The 10 films with (100) faces that contain oxygen in the table below are compared by their band gap, mean nearest-neighbour distance and ionisation energy. Every entry is a calculated value, obtained with PBEsol as implemented in the unnamed plane-wave code.

| crystal | crystal structure | film | band gap (eV) | mean nearest-neighbour distance (Å) | ionisation energy (eV) |
|---|---|---|---|---|---|
| Ba2ZrO4(100) | I4/mmm | 6.3 Å | 2.4 | 2.22 | 3.688 |
| SrHfO3(100) | Pnma | 5.8 Å | 3.2 | 2.07 | 4.971 |
| HfO2(100) | – | 7 Å, O at the surface | 3.7 | 2.00 | 5.799 |
| ZrHfO4(100) | Pmmn | 7.2 Å | 3.5 | 2.01 | 5.880 |
| TiWO5(100) | Pmn2_1 | 9.4 Å | 1.0 | 1.79 | 6.520 |
| Zr3S2O4(100) | – | 8 Å, S at the surface | 1.3 | 2.12 | 6.570 |
| AlGa2InO6(100) | – | 13 Å, Al at the surface | 2.0 | 1.88 | 6.609 |
| ZrO2(100) | P2_1/c | 15.2 Å | 3.4 | 2.05 | 7.282 |
| SnSiO4(100) | P-42_1m | 8.9 Å | 1.9 | 1.79 | 7.613 |
| SiO2(100) | P4_32_12 | 5.0 Å | 5.7 | 1.63 | 8.570 |

Of all the entries, SiO2(100) shows the largest band gap and TiWO5(100) the smallest: 5.7 eV against 1.0 eV. No consistent connection between band gap and mean nearest-neighbour distance can be read from these values.